Listed below are 9 crystals that contain palladium together with their density and mean nearest-neighbour distance. These values were obtained from calculations with PBEsol performed in VASP. Unlike the other columns, the mean atomic mass was derived from the formula of each crystal rather than calculated.

<table>
<tr><th>crystal</th><th>density (g/cm³)</th><th>mean atomic mass (u)</th><th>mean nearest-neighbour distance (Å)</th></tr>
<tr><td>PdPtSn2 (P-3m1)</td><td>11.243</td><td>134.73</td><td>2.73</td></tr>
<tr><td>Ca4PdSe6 (R-3c)</td><td>4.701</td><td>67.32</td><td>2.70</td></tr>
<tr><td>YbPd5 (P6/mmm)</td><td>11.384</td><td>117.53</td><td>2.69</td></tr>
<tr><td>Mn2FePd (P4/mmm)</td><td>9.021</td><td>68.04</td><td>2.49</td></tr>
<tr><td>Pd4SiGe (P-6)</td><td>10.161</td><td>87.73</td><td>2.48</td></tr>
<tr><td>Ni4Pd (C2/m)</td><td>10.018</td><td>68.24</td><td>2.44</td></tr>
<tr><td>PdSi (zinc blende)</td><td>5.728</td><td>67.25</td><td>2.33</td></tr>
<tr><td>K2PdC2 (P-3m1)</td><td>2.953</td><td>41.73</td><td>2.10</td></tr>
<tr><td>Co3Pd2PtO6 (C2/m)</td><td>9.349</td><td>56.73</td><td>1.91</td></tr>
</table>

The mean nearest-neighbour distance was largest for PdPtSn2, at 2.73 Å, and smallest for Co3Pd2PtO6, at 1.91 Å. In most cases, a higher mean atomic mass was accompanied by a larger mean nearest-neighbour distance. An exception to this tendency was Pd4SiGe: its mean atomic mass was higher than that of Ca4PdSe6 (87.73 u against 67.32 u), yet its mean nearest-neighbour distance was smaller (2.48 Å against 2.70 Å).